### Ionisation energy, mean nearest-neighbour distance and minimum direct gap for a set of films with (110) faces that contain sulfur

Here are 7 films with (110) faces that contain sulfur with their ionisation energy, mean nearest-neighbour distance and minimum direct gap. None of these numbers were measured. They come from LDA calculations run in VASP.

| crystal | crystal structure | film | ionisation energy (eV) | mean nearest-neighbour distance (Å) | minimum direct gap (eV) |
|---|---|---|---|---|---|
| Mg3ZnS4(110) | P4/mmm | 5.1 Å | 5.68 | 2.462 | 2.39 |
| Na2S(110) | antifluorite | 20.3 Å | 4.85 | 2.736 | 2.33 |
| BaS(110) | rock salt | 17.8 Å | 4.03 | 3.068 | 1.60 |
| Cd2SeS(110) | P4/mmm | 5.5 Å | 5.43 | 2.636 | 1.53 |
| SnSeS(110) | I4_1md | 5.3 Å | 5.50 | 2.508 | 1.10 |
| Pb5SeS4(110) | I4/mmm | 11.8 Å | 4.55 | 2.767 | 0.86 |
| IrSbS(110) | Pmn2_1 | 12.1 Å | 5.14 | 2.397 | 0.33 |

The mean nearest-neighbour distance ranges from 2.397 Å for IrSbS(110) up to 3.068 Å for BaS(110). In most cases, the crystal with the larger mean nearest-neighbour distance has the lower ionisation energy. The tendency does not hold for SnSeS(110) and IrSbS(110). With 2.508 Å against 2.397 Å, SnSeS(110) has the larger mean nearest-neighbour distance, but with 5.50 eV against 5.14 eV, its ionisation energy is higher.